Point defects in crystals that contain scandium and their calculated gap between filled and empty levels, maximum atomic spin moment and outward shift of the neighbours

Here we collect 8 point defects in crystals that contain scandium together with their gap between filled and empty levels, maximum atomic spin moment and outward shift of the neighbours. Every value was calculated with PBE, using the unnamed plane-wave code.

```
crystal      crystal structure                                               defect  gap between filled and empty levels (eV)  max. spin moment of an atom (μB)  mean outward shift of neighbours (Å)
Sc3GaO6                    R-3                         Ga vacancy, cell of 39 atoms                                      0.00                               0.3                                  0.14
ScInO3                     R32                         In vacancy, cell of 39 atoms                                      0.00                               0.5                                  0.21
LaSc3N4                   Cmmm  N vacancy (next to 2 La and 4 Sc), cell of 31 atoms                                      0.00                               0.0                                  0.11
Sc2O3                     C2/m           Sc vacancy (site 1 of 3), cell of 29 atoms                                      0.06                               0.6                                  0.16
YSc2Al2InN6                 P1           Sc vacancy (site 2 of 2), cell of 35 atoms                                      0.06                               0.5                                  0.33
ScIn2N3                 Cmc2_1           In vacancy (site 1 of 2), cell of 23 atoms                                      0.11                               0.6                                  0.24
Sc3AlGa2N6                  Cm           Sc vacancy (site 1 of 3), cell of 35 atoms                                      0.16                               0.6                                  0.16
Sc2GaN3                   P3m1           Ga vacancy (site 1 of 2), cell of 35 atoms                                      0.19                               0.6                                  0.49
```

In most of the table, the maximum atomic spin moment grows with the gap between filled and empty levels, so that a larger gap between filled and empty levels tends to come with a larger maximum atomic spin moment.